All 6 point defects in crystals that contain calcium in the table were run through CP2K 2026.2 with PBE+D3(BJ) to obtain their distance to the site's neighbours and change in volume per atom.

```
crystal     crystal structure                                                            defect  mean distance to neighbours (Å)  change in volume (%)
Ca2P                     R-3m                     25% O, −1% biaxial strain in the (0001) plane                           2.5800                 -4.49
Ca4Bi2O                I4/mmm                                                            10% Te                           3.3458                 -0.41
Ca2AsCl                  P3m1                                        Se-doped, cell of 36 atoms                           2.8561                 -0.20
CaLi2GeSO3                 Cm                                        Ga-doped, cell of 32 atoms                           1.8681                 -0.18
Na2CaOF2               P4/mmm  K-doped, +1% biaxial strain in the (001) plane, cell of 24 atoms                           2.4623                  0.78
CaAlF5                   C2/c                                        Ge-doped, cell of 28 atoms                           2.0195                  3.22
```

On the whole, distance to the site's neighbours and change in volume per atom move in opposite directions. Where the distance to the site's neighbours is larger, the change in volume per atom is mostly smaller. Not every pair follows the tendency. The distance to the site's neighbours of Ca4Bi2O with 10% Te is larger than that of Ca2P with 25% O (3.3458 Å versus 2.5800 Å), while its change in volume per atom of -0.41 % is larger than the -4.49 % of Ca2P with 25% O.